**Crystals that contain tin: longitudinal speed of sound and elastic constant C33**

The table lists the longitudinal speed of sound and elastic constant C33 of 10 crystals that contain tin, calculated with vdW-DF-cx in SIESTA 5.4.2.

| crystal | longitudinal speed of sound (km/s) | C33 (GPa) |
|---|---|---|
| KLaSn2O6 (P4/mmm) | 6.52 | 290 |
| HfSnC2 (P-4m2) | 4.91 | 192 |
| Si3Sn (P-4m2) | 6.07 | 116 |
| Cu2ZnSnS4 (I-42m) | 5.02 | 103 |
| ZnAg2SnS4 (I-42m) | 4.21 | 91 |
| CdSn2Se2S (P3m1) | 4.03 | 82 |
| Sn2PbSe2S (P3m1) | 3.88 | 80 |
| Sn2SeS (R-3m) | 4.16 | 77 |
| GeSnPb2 (P-4m2) | 2.84 | 50 |
| Li2SnPb (P4/mmm) | 2.85 | 48 |

Where the elastic constant C33 is higher, the longitudinal speed of sound is usually higher too. One case against the trend: for HfSnC2 the elastic constant C33 is 192 GPa and the longitudinal speed of sound is 4.91 km/s, for Si3Sn the elastic constant C33 is 116 GPa and the longitudinal speed of sound is 6.07 km/s. The higher elastic constant C33 here comes with the lower longitudinal speed of sound. Averaged over the 3 crystals that contain lead, the longitudinal speed of sound is 3.19 km/s. Averaged over the others, it is 4.99 km/s. Of all entries, KLaSn2O6 shows the highest longitudinal speed of sound (6.52 km/s) and GeSnPb2 the lowest longitudinal speed of sound (2.84 km/s).